### Crystals of space group Pmmm that contain nickel: computed lattice parameter a, minimum optical phonon frequency and Young's modulus

This table holds 11 crystals of space group Pmmm that contain nickel. Its columns give the lattice parameter a, minimum optical phonon frequency and Young's modulus. All values came from SevenNet-0 calculations in SevenNet 0.13.0.

| crystal | a (Å) | min. optical phonon at Γ (cm⁻¹) | Young's modulus (GPa) |
|---|---|---|---|
| Fe2Ni5Rh | 3.56 | 115.7 | 154 |
| MnFeNi5Pt | 3.61 | 79.8 | 158 |
| CoNiMo2 | 2.58 | 44.8 | 103 |
| FeCoNiRe | 3.61 | 103.3 | 204 |
| MnCoNi5Ir | 3.69 | 87.7 | 167 |
| Fe2Ni5Cu | 3.49 | 117.9 | 140 |
| Mn2ZnAl4Ni | 2.78 | 59.2 | 114 |
| NiAuPd4Sn2 | 3.90 | 45.6 | 81 |
| MnFe2Ni5 | 3.59 | 113.5 | 136 |
| NiCuPdSb | 3.80 | 41.7 | 52 |
| InNiCuPd | 3.65 | 78.0 | 88 |

- The minimum optical phonon frequency was highest for Fe2Ni5Cu (117.9 cm⁻¹) and lowest for NiCuPdSb (41.7 cm⁻¹).
- Young's modulus and minimum optical phonon frequency tended to rise together. A higher Young's modulus usually came with a higher minimum optical phonon frequency.
- Compare MnFeNi5Pt with MnFe2Ni5. The Young's modulus of MnFeNi5Pt was 158 GPa, that of MnFe2Ni5 was 136 GPa. The minimum optical phonon frequency came to 79.8 cm⁻¹ and 113.5 cm⁻¹. So the minimum optical phonon frequency of MnFeNi5Pt was lower, against the tendency.
- Likewise, FeCoNiRe did not follow the pattern when set against Fe2Ni5Cu. Its Young's modulus was higher: 204 GPa compared with 140 GPa. Its minimum optical phonon frequency was nevertheless lower: 103.3 cm⁻¹ compared with 117.9 cm⁻¹.
- The mean minimum optical phonon frequency was 106.0 cm⁻¹ for the 5 crystals that contain iron. It was 59.5 cm⁻¹ for all other crystals.

These were calculated crystals. The calculations did not show that all can be made, and some exist only on paper.